Results for films with (001) faces that contain oxygen: electron affinity and minimum direct gap

The table below lists the electron affinity and minimum direct gap of 13 films with (001) faces that contain oxygen, which I calculated with PBEsol in CP2K. I used structures that had been relaxed beforehand with r2SCAN.

```
crystal	crystal structure	film	electron affinity (eV)	minimum direct gap (eV)
AuO(001)	C2/c	5.1 Å	6.0	0.28
Sr2PdO3(001)	Immm	12.7 Å	2.6	0.40
BaCuO2(001)	Cmcm	4.0 Å	3.3	0.64
Hf2N2O(001)	C2/c	9.6 Å	1.8	1.04
BaO2(001)	I4/mmm	10.1 Å	2.2	2.22
BaTeO3(001)	P2_1/m	13.5 Å	2.5	2.74
ScNbO4(001)	P2/c	7.6 Å	3.9	2.74
BiPO4(001)	Cmcm	3.6 Å	3.9	3.12
HfO2(001)	rutile	8.0 Å	1.9	3.39
YNbO4(001)	P2/c	7.9 Å	3.8	3.65
SrZrO3(001)	Pnma	11.5 Å	2.0	3.76
ZnSi2SnO6(001)	C2/c	5.1 Å	2.8	4.03
SiO2(001)	C2/c	3.4 Å	3.7	4.87
```

Plotting the minimum direct gap against the electron affinity for these crystals gave no clear pattern. In terms of electron affinity, AuO(001) was at the top with 6.0 eV and Hf2N2O(001) at the bottom with 1.8 eV.